**Calculated Grüneisen parameter and density for crystals of space group P4/mmm that contain indium**

The table below lists 6 crystals of space group P4/mmm that contain indium with their Grüneisen parameter and density. All of these values come from PBEsol calculations run in VASP.

| crystal | Grüneisen parameter at 300 K | density (g/cm³) |
|---|---|---|
| ScInN2 | 2.004 | 6.529 |
| InPt5P | 2.667 | 17.121 |
| TiInN2 | 2.547 | 7.125 |
| ScAl2In | 1.742 | 4.794 |
| ScAlIn2 | 1.907 | 6.183 |
| ZrInN2 | 2.022 | 7.799 |

The Grüneisen parameter is largest for InPt5P (2.667) and smallest for ScAl2In (1.742). The density and the Grüneisen parameter mostly go up together here. Where the density is higher, the Grüneisen parameter is usually larger too.

Not every pair fits. For ZrInN2 the density is 7.799 g/cm³ and for TiInN2 it is 7.125 g/cm³, so ZrInN2 is ahead there. Its Grüneisen parameter, however, is smaller: 2.022 for ZrInN2, 2.547 for TiInN2. Group the crystals into those that contain scandium, 3 of them, and the others. The mean Grüneisen parameter is 1.884 for the first group and 2.412 for the second.